## Volume per atom, density of states near the Fermi level and Fermi velocity for a set of crystals of space group P6_3/mmc

Here we consider 6 crystals of space group P6_3/mmc and report their volume per atom, density of states near the Fermi level and Fermi velocity, which were calculated at the LAK level with VASP.

\begin{tabular}{lrrr}
\hline
crystal & volume per atom (Å³) & DOS within 0.2 eV of the Fermi level (states/eV per atom) & mean Fermi velocity (×10⁵ m/s) \\
\hline
Al & 15.86 & 0.4 & 14.0 \\
TaC & 13.35 & 0.4 & 6.6 \\
PdSb & 26.66 & 0.7 & 6.5 \\
NbC & 13.73 & 0.4 & 6.1 \\
AlC & 11.41 & 0.5 & 5.2 \\
VC & 10.79 & 0.7 & 3.8 \\
\hline
\end{tabular}

In terms of Fermi velocity, the table spans from VC, at 3.8 ×10⁵ m/s, up to Al, at 14.0 ×10⁵ m/s. On the whole, the Fermi velocity is higher where the volume per atom is larger, although the trend is not strict. Not every pair follows this pattern. Although PdSb has a larger volume per atom than Al, 26.66 Å³ versus 15.86 Å³, its Fermi velocity of 6.5 ×10⁵ m/s is lower than that of Al, which is 14.0 ×10⁵ m/s. In the sequence VC 3.8 ×10⁵ m/s, NbC 6.1 ×10⁵ m/s, TaC 6.6 ×10⁵ m/s, where only one element changes down a group, each step brings an increase in Fermi velocity.